The table lists the volume per atom, elastic constant C44 and elastic constant C12 of 14 crystals of two elements, which we calculate with MACE-MPA-0 in MACE. The formula alone fixes the mean atomic mass, so the calculations do not affect it.

```
crystal             volume per atom (Å³)  C44 (GPa)  mean atomic mass (u)  C12 (GPa)
FeIr7 (Fm-3m)                       14.2      247.8                175.17      259.2
Co2Ir (I4/mmm)                      12.3      163.8                103.36      108.1
Ir3Si (Cu3Au type)                  14.0      147.7                151.19      275.3
VZn3 (Cu3Au type)                   14.0       94.5                 61.77      103.0
Nb5P6 (P6_3/mcm)                    16.4       88.8                 59.12       62.5
InMo (CsCl type)                    18.7       73.4                105.38      182.8
InPd (CsCl type)                    17.8       43.6                110.62       98.4
Mg7Hf (Fm-3m)                       22.7       36.6                 43.58       37.3
La3Pb (Cu3Au type)                  32.7       30.4                155.98       29.6
NbIn7 (Im-3m)                       24.4       21.1                112.08       61.7
ZnTe (rock salt)                    23.9       20.7                 96.49       30.8
BiSb7 (R3m)                         33.0       15.5                132.66       24.4
Ba2O3 (I4_1md)                      19.6        8.2                 64.53       22.8
InSb (CsCl type)                    27.3        6.7                118.29       47.6
```

At 275.3 GPa, the elastic constant C12 of Ir3Si exceeds that of every other crystal here, and at 22.8 GPa, the elastic constant C12 of Ba2O3 falls below all the rest. Where the elastic constant C44 is higher, the elastic constant C12 is usually higher too. One exception involves La3Pb and InSb. The elastic constant C44 of La3Pb is higher (30.4 GPa against 6.7 GPa), but its elastic constant C12 is lower (29.6 GPa against 47.6 GPa). Averaged over the 3 crystals that contain iridium, the elastic constant C12 comes to 214.2 GPa, against 63.7 GPa for the rest.